### Films with (0001) faces: mean nearest-neighbour distance, work function, density of states near the Fermi level and surface energy

Here we look at 13 films with (0001) faces. For each one, r2SCAN calculations in VASP gave the mean nearest-neighbour distance, work function, density of states near the Fermi level and surface energy shown in the table.

\begin{tabular}{lrrrrrr}
\hline
crystal & crystal structure & film & mean nearest-neighbour distance (Å) & work function (eV) & DOS within 0.2 eV of the Fermi level (states/eV per atom) & surface energy (J/m²) \\
\hline
Zr3N2(0001) & R-3c & 10.4 Å & 2.1790 & 4.506 & 0.7 & 2.60 \\
WMo2(0001) & CdI2 type & 10.9 Å & 2.5995 & 4.002 & 0.6 & 3.25 \\
In(0001) & hcp & 10.5 Å & 3.2409 & 3.804 & 0.3 & 0.33 \\
Bi(0001) & R-3m & 7.8 Å & 3.0741 & 4.204 & 0.1 & 0.17 \\
HfTi3(0001) & P6\_3/mmc & 7.0 Å & 2.8401 & 4.422 & 1.9 & 2.15 \\
NbSi2(0001) & P6\_422 & 4.4 Å & 2.5676 & 4.351 & 0.6 & 2.24 \\
Hf(0001) & hcp & 15.0 Å & 3.0176 & 4.480 & 1.0 & 1.95 \\
Zr3Al(0001) & P6\_3/mmc & 5.0 Å & 2.9292 & 4.083 & 1.9 & 1.77 \\
Zr(0001) & P6/mmm & 5.2 Å & 2.8950 & 3.750 & 1.3 & 2.26 \\
La(0001) & hcp & 6.0 Å & 3.5678 & 3.282 & 1.5 & 0.67 \\
Li(0001) & R-3m & 22.3 Å & 3.0218 & 3.260 & 0.5 & 0.55 \\
BaPb3(0001) & R-3m & 14.2 Å & 3.3735 & 3.191 & 0.5 & 0.38 \\
Ir3W(0001) & P6\_3/mmc & 11.0 Å & 2.6448 & 5.435 & 0.6 & 2.76 \\
\hline
\end{tabular}

Crystals with a larger work function mostly have a smaller mean nearest-neighbour distance. An exception is Hf(0001): its work function is larger than that of WMo2(0001) (4.480 eV against 4.002 eV), yet its mean nearest-neighbour distance is larger (3.0176 Å against 2.5995 Å). Take one more pair, Bi(0001) and Zr(0001). The work function is 4.204 eV for Bi(0001) and 3.750 eV for Zr(0001), so Bi(0001) has the larger work function. Still, the mean nearest-neighbour distance of Bi(0001) (3.0741 Å) is larger than that of Zr(0001) (2.8950 Å).